Below are the Poisson's ratio and density of 15 crystals of three elements, all calculated with MACE-MPA-0 in MACE 0.3.16.

| crystal | structure | Poisson's ratio | density (g/cm³) |
|---|---|---|---|
| Y2TeO6 | R-3 | 0.0132 | 4.19 |
| Y3SbP2 | Immm | 0.2326 | 4.97 |
| Ba2SrSi6 | C2/m | 0.2677 | 3.94 |
| WPO5 | P4/nmm | 0.2915 | 5.77 |
| SrEuGa8 | C2/m | 0.2956 | 6.21 |
| Ti2Si3C5 | R3m | 0.3119 | 3.42 |
| Mg3Zn5Se8 | Pm | 0.3197 | 4.27 |
| TiWO5 | Pmn2_1 | 0.3212 | 5.39 |
| MgInNi2 | Heusler | 0.3231 | 7.17 |
| MgAlAu | half-Heusler | 0.3408 | 6.79 |
| Si5Sn2Pb | Cmm2 | 0.3491 | 4.66 |
| CoRuSi2 | P4/mmm | 0.3497 | 7.72 |
| LaWO4 | Cmmm | 0.3503 | 7.12 |
| PdPt3Se8 | R-3 | 0.3515 | 9.15 |
| Cu2AgPt | I-4m2 | 0.3881 | 12.35 |

The highest density belongs to Cu2AgPt (12.35 g/cm³), while Ti2Si3C5 has the lowest (3.42 g/cm³). Broadly speaking, a crystal with a higher density also has a higher Poisson's ratio, but the pattern is not strict.

Against this, Y3SbP2 has a higher density than Ti2Si3C5 (4.97 g/cm³ against 3.42 g/cm³), while its Poisson's ratio is lower: 0.2326 against 0.3119. Likewise, SrEuGa8 has a higher density than Si5Sn2Pb, 6.21 g/cm³ against 4.66 g/cm³, but a lower Poisson's ratio, 0.2956 against 0.3491. Although Y2TeO6 and Mg3Zn5Se8 are nearly matched in density (4.19 g/cm³ and 4.27 g/cm³), their Poisson's ratio is quite different, 0.0132 for Y2TeO6 and 0.3197 for Mg3Zn5Se8.